This file holds density, mean nearest-neighbour distance and band gap for 9 crystals of space group Cm that contain oxygen. The values come from PBEsol calculations run in VASP. The mean atomic mass is not a calculated result. It follows from the formula.

| crystal | density (g/cm³) | mean nearest-neighbour distance (Å) | mean atomic mass (u) | band gap (eV) |
|---|---|---|---|---|
| Rb3KTa4O12 | 6.157 | 2.079 | 61 | 3.571 |
| WMo2TeO12 | 5.225 | 1.818 | 43 | 0.794 |
| Mg3Zn5O8 | 4.620 | 1.971 | 33 | 1.445 |
| W3MoO12 | 6.243 | 1.796 | 52 | 1.073 |
| ScBiO3 | 7.284 | 2.119 | 60 | 2.084 |
| LaLu5Sc2O12 | 8.162 | 2.117 | 65 | 3.706 |
| La5YO9 | 6.615 | 2.351 | 62 | 3.759 |
| NbSb3O10 | 5.231 | 1.966 | 44 | 1.300 |
| Mn2MoSiO7 | 4.254 | 1.766 | 31 | 0.489 |

The table shows a trend. Where the mean nearest-neighbour distance is larger, the band gap is mostly larger. Compare WMo2TeO12 and W3MoO12. WMo2TeO12 has the larger mean nearest-neighbour distance, 1.818 Å against 1.796 Å. But its band gap is smaller, 0.794 eV against 1.073 eV.